Listed below are the maximum zone-centre phonon frequency without LO shift and elastic constant C11 of 8 crystals that contain magnesium. All values were calculated at the PET-OMat-S level, with UPET used throughout. The possibility of making all of these crystals is not shown by these calculations, and some of the crystals exist only on paper.

| crystal | structure | max. phonon at Γ, no LO shift (cm⁻¹) | C11 (GPa) |
|---|---|---|---|
| MgCd | CsCl type | 173 | 34.8 |
| MgMnAs2 | R3m | 273 | 66.5 |
| CaMgSc4Se8 | F-43m | 276 | 61.4 |
| MgZn3CdSe5 | R3m | 306 | 78.3 |
| MgZn2Se2S | I-4m2 | 330 | 94.7 |
| Mg4N | Pm-3m | 392 | 93.1 |
| MgPtO2 | R-3m | 438 | 210.9 |
| Mg6Zn2GaN | P4/mmm | 646 | 89.6 |

- Of all entries, Mg6Zn2GaN has the highest maximum zone-centre phonon frequency without LO shift and MgCd the lowest, with 646 cm⁻¹ and 173 cm⁻¹ respectively.
- A tendency is observed for the elastic constant C11 to be higher where the maximum zone-centre phonon frequency without LO shift is higher.
- A departure from this tendency is seen for Mg6Zn2GaN and MgZn2Se2S. Although the maximum zone-centre phonon frequency without LO shift of Mg6Zn2GaN (646 cm⁻¹) is higher than that of MgZn2Se2S (330 cm⁻¹), its elastic constant C11 is lower, at 89.6 GPa against 94.7 GPa.